Computed minimum direct gap and effective electron mass for a set of crystals of two elements

For 11 crystals of two elements, the minimum direct gap and effective electron mass were determined by calculation. The method was PBE and the code was CP2K 2026.2. The crystal structures had previously been relaxed with r2SCAN. The mean atomic mass listed in the table is obtained from the composition alone and not from the calculations.

| crystal | structure | mean atomic mass (u) | minimum direct gap (eV) | electron mass (mₑ) |
|---|---|---|---|---|
| SnO2 | Fd-3m | 50.2 | 1.62 | 0.257 |
| TiO2 | Fd-3m | 26.6 | 3.30 | 0.940 |
| WO3 | Cmcm | 58.0 | 1.50 | 0.375 |
| Sn3N4 | I-43d | 58.9 | 0.42 | 0.118 |
| GeO2 | Fd-3m | 34.9 | 2.90 | 0.330 |
| SiO2 | Fd-3m | 20.0 | 5.45 | 0.595 |
| GeO2 | Pccn | 34.9 | 3.30 | 0.401 |
| ZrO2 | fluorite | 41.1 | 3.87 | 0.792 |
| SiO2 | P6_222 | 20.0 | 5.88 | 0.529 |
| HfO2 | P2_1/c | 70.2 | 4.25 | 1.347 |
| SiO2 | Pccn | 20.0 | 5.70 | 0.525 |

A higher mean atomic mass is, for the most part, accompanied by a smaller minimum direct gap. One exception is HfO2 relative to GeO2 (Fd-3m). The mean atomic mass is 70.2 u for HfO2 and 34.9 u for GeO2 (Fd-3m), but the minimum direct gap of HfO2, 4.25 eV, is larger than the 2.90 eV of GeO2 (Fd-3m). A monotonic decrease in the minimum direct gap is found for SiO2 (Fd-3m) 5.45 eV, GeO2 (Fd-3m) 2.90 eV, SnO2 1.62 eV, whose members differ by one element from the same group. Across the table, the minimum direct gap spans from 0.42 eV in Sn3N4 up to 5.88 eV in SiO2 (P6_222).